## Mean nearest-neighbour distance and minimum direct gap for a set of crystals that contain silicon

For 11 crystals that contain silicon, mean nearest-neighbour distance and minimum direct gap were computed at the rSCAN level using VASP and are summarized in the table. Unlike the other columns, the mean atomic mass follows from the chemical formula rather than from calculation.

```
crystal      structure  mean atomic mass (u)  mean nearest-neighbour distance (Å)  minimum direct gap (eV)
MgSiN2             R3m                    20                                 1.78                    2.149
HfSi3O8           Cmmm                    33                                 1.81                    4.008
SiC3             P-4m2                    16                                 1.69                    2.181
Mg2Si     antifluorite                    26                                 2.74                    2.464
SiN2              Pa-3                    19                                 1.61                    6.354
MgSiP2           I-42d                    29                                 2.32                    1.608
Ru4Si3Ge            R3                    70                                 2.40                    0.356
HfSi2O6           C222                    37                                 1.65                    5.753
SiO2                C2                    20                                 1.61                    6.507
CrSi2           P6_222                    36                                 2.45                    0.756
CdSiO3            R-3c                    38                                 1.90                    3.284
```

The data show a general trend of minimum direct gap falling with increasing mean nearest-neighbour distance. Mg2Si deviates from this trend: its mean nearest-neighbour distance (2.74 Å) exceeds that of MgSiP2 (2.32 Å), yet its minimum direct gap (2.464 eV) is larger than that of MgSiP2 (1.608 eV). HfSi3O8 and SiC3 also depart from the trend. HfSi3O8 has the larger mean nearest-neighbour distance (1.81 Å against 1.69 Å), but its minimum direct gap is larger than that of SiC3 (4.008 eV against 2.181 eV).